### Calculated density of states near the Fermi level and distance to the site's neighbours for point defects in crystals that contain yttrium

Using GPAW with PBE, we obtained the density of states near the Fermi level and distance to the site's neighbours of 6 point defects in crystals that contain yttrium, listed in the table below.

| crystal | crystal structure | defect | DOS within 0.4 eV of the Fermi level (states/eV per atom) | mean distance to neighbours (Å) |
|---|---|---|---|---|
| YNi2Si2 | I4/mmm | 25% Cu | 0.5 | 2.3652 |
| YCI | – | Sc-doped, sheet, cell of 24 atoms | 0.3 | 2.5144 |
| YGa2 | P6/mmm | 6.25% Sn | 0.4 | 2.5842 |
| Y2C2IBr | – | Cl-doped, sheet, cell of 24 atoms | 0.2 | 2.8299 |
| YGa5Co | P4/mmm | Ca-doped, cell of 28 atoms | 0.3 | 2.9975 |
| NaYBi | I4/mmm | 10% Mg | 0.6 | 3.3040 |

In these data, the distance to the site's neighbours does not follow the density of states near the Fermi level in any clear way. NaYBi with 10% Mg reaches the largest distance to the site's neighbours in the table (3.3040 Å), while YNi2Si2 with 25% Cu has the smallest (2.3652 Å).